The ionisation energy, minimum direct gap and electron affinity of 14 films that contain aluminium have been calculated with LAK, using VASP. The results are collected in the following table. Relaxation of the crystal structures was carried out earlier with PBEsol.

\begin{tabular}{lrrrrr}
\hline
crystal & crystal structure & film & ionisation energy (eV) & minimum direct gap (eV) & electron affinity (eV) \\
\hline
AlIn2N3(110) & – & 11 Å, Al at the surface & 5.5 & 0.9 & 4.72 \\
InAlN2(11-20) & R3m & 5.0 Å & 5.1 & 1.0 & 4.24 \\
Al2GaInSb4(010) & Cm & 11.0 Å & 4.8 & 1.1 & 3.96 \\
AlGaCu2O4(001) & Pnnm & 4.4 Å & 4.7 & 1.1 & 3.60 \\
AlGa2SbAs2(010) & Imm2 & 10.3 Å & 4.9 & 1.3 & 4.01 \\
Al2Ga3Sb5(11-20) & R3m & 8.7 Å & 4.8 & 1.4 & 3.89 \\
Al4C3(11-20) & R-3m & 8.3 Å & 4.9 & 1.5 & 3.62 \\
AlSb(110) & zinc blende & 15.2 Å & 5.0 & 1.6 & 4.09 \\
Al2Ga2SbP2Cl3(100) & – & 10 Å, Sb at the surface & 5.2 & 1.8 & 3.47 \\
Al5Sb3P2(11-20) & – & 11 Å, P at the surface & 5.6 & 1.9 & 3.81 \\
AlIn4P5(11-20) & R3m & 8.2 Å & 5.7 & 2.1 & 3.84 \\
AlGaO3(11-20) & R3c & 9.8 Å & 7.4 & 2.9 & 4.54 \\
Al2PN(11-20) & P3m1 & 3.5 Å & 6.0 & 3.2 & 2.93 \\
Al2O3(0001) & R-3c & 10.8 Å & 7.1 & 5.6 & 1.47 \\
\hline
\end{tabular}

The highest ionisation energy in the table is found for AlGaO3(11-20) (7.4 eV), the lowest for AlGaCu2O4(001) (4.7 eV). Where the ionisation energy is higher, the minimum direct gap is mostly larger too.

Against the trend, a higher ionisation energy is found for AlIn2N3(110) than for Al2Ga3Sb5(11-20) (5.5 eV and 4.8 eV), whereas the minimum direct gap of AlIn2N3(110) is smaller: 0.9 eV, compared with 1.4 eV. Among the crystals, 3 contain oxygen. Their mean ionisation energy is 6.4 eV, against 5.2 eV for the remainder.